**Results for crystals that contain sulfur: density and Poisson's ratio**

For this table we calculated the density and Poisson's ratio of 9 crystals that contain sulfur, using PET-OMAD-S as implemented in UPET. Keep in mind that the mean atomic mass comes from the chemical formula, not from the calculations.

| crystal | mean atomic mass (u) | density (g/cm³) | Poisson's ratio |
|---|---|---|---|
| Al2Ag2SeS3 (C2) | 55.6 | 4.3 | 0.378 |
| Ca4SO3 (Pm-3m) | 30.0 | 3.1 | 0.207 |
| Mg5TeSe3S (Cm) | 51.8 | 4.1 | 0.230 |
| Y4SeS3 (Pm-3m) | 66.3 | 5.2 | 0.331 |
| AlGa3Ag4S8 (C2) | 57.8 | 4.6 | 0.367 |
| ScAlCuAgS4 (I-4) | 46.4 | 3.8 | 0.394 |
| ZnHgS2 (P4/mmm) | 82.5 | 7.5 | 0.328 |
| MgCd2Hg3S6 (Cm) | 86.9 | 5.9 | 0.376 |
| Sc4Se3S (Pm-3m) | 56.1 | 4.9 | 0.292 |

If you sort by Poisson's ratio, ScAlCuAgS4 comes out on top with 0.394, while Ca4SO3 sits at the bottom with 0.207. We see no clear connection between mean atomic mass and Poisson's ratio across these crystals.